# Crystals with the zinc-blende structure: band gaps

Calculated with PBE in Elk, the band gaps of 14 crystals with the zinc-blende structure are collected in the table below. The crystal structures had been relaxed with r2SCAN before these calculations. From the formula alone follows the mean atomic mass, which is therefore not a calculated quantity.

| crystal | mean atomic mass (u) | band gap (eV) |
|---|---|---|
| SiC | 20 | 1.359 |
| AlN | 20 | 3.320 |
| AlP | 29 | 1.594 |
| SiGe | 50 | 0.568 |
| AgCl | 72 | 1.251 |
| ZnSe | 72 | 1.292 |
| CdS | 72 | 1.097 |
| AlSb | 74 | 1.240 |
| AgBr | 94 | 1.089 |
| HfC | 95 | 0.269 |
| CdSe | 96 | 0.560 |
| ZnTe | 96 | 1.222 |
| HgS | 116 | 0.000 |
| HgTe | 164 | 0.000 |

Averaged over the 3 crystals that contain aluminium, the band gap comes to 2.051 eV. For the others the mean is 0.792 eV. In general, a higher mean atomic mass goes with a smaller band gap in this table. With a mean atomic mass of 74 u, AlSb exceeds SiGe (50 u) in this respect, yet the band gap of AlSb, 1.240 eV, is larger than that of SiGe, 0.568 eV. Another exception is ZnTe compared with AgBr. Although the mean atomic mass of ZnTe is higher (96 u versus 94 u), its band gap (1.222 eV) is larger than that of AgBr (1.089 eV).